Computed values of density of states near the Fermi level and Fermi velocity for crystals that contain nitrogen

Calculations with LDA in CP2K were carried out for 13 crystals that contain nitrogen. The table gives the resulting density of states near the Fermi level and Fermi velocity. Structural relaxation was carried out separately, with PBE, before the present calculations. Unlike the other columns, the mean atomic mass is not obtained from the calculations but from the composition.

| crystal | structure | DOS within 0.2 eV of the Fermi level (states/eV per atom) | mean Fermi velocity (×10⁵ m/s) | mean atomic mass (u) |
|---|---|---|---|---|
| Ti2CN | P-3m1 | 0.43 | 3.74 | 30 |
| VN | NiAs type | 0.50 | 2.75 | 32 |
| VN | wurtzite | 0.51 | 2.19 | 32 |
| Ti2PN | R-3m | 0.40 | 2.87 | 35 |
| TiMoHN | R3m | 0.47 | 3.63 | 40 |
| Mn2NCl | P3m1 | 0.71 | 1.82 | 40 |
| Co2NCl | P3m1 | 1.52 | 1.00 | 42 |
| VMoN2 | P-6m2 | 0.48 | 4.17 | 44 |
| Zr2CN | R-3m | 0.26 | 8.10 | 52 |
| MoN | NiAs type | 0.47 | 6.90 | 55 |
| MoN | I4/mmm | 0.47 | 4.76 | 55 |
| ZrInCN | P4/mmm | 0.22 | 7.41 | 58 |
| ZnCuIN | R3m | 0.85 | 2.73 | 67 |

- In most cases, a crystal with a higher density of states near the Fermi level has a lower Fermi velocity.
- The tendency does not hold for VMoN2 and Ti2PN. Although the density of states near the Fermi level of VMoN2 is higher (0.48 states/eV per atom, compared with 0.40 states/eV per atom), its Fermi velocity of 4.17 ×10⁵ m/s is higher than the 2.87 ×10⁵ m/s of Ti2PN.
- For the 3 entries that contain carbon, the density of states near the Fermi level averages 0.30 states/eV per atom. The remaining entries average 0.64 states/eV per atom.
- Of the crystals in the table, Co2NCl has the highest density of states near the Fermi level (1.52 states/eV per atom) and ZrInCN the lowest (0.22 states/eV per atom).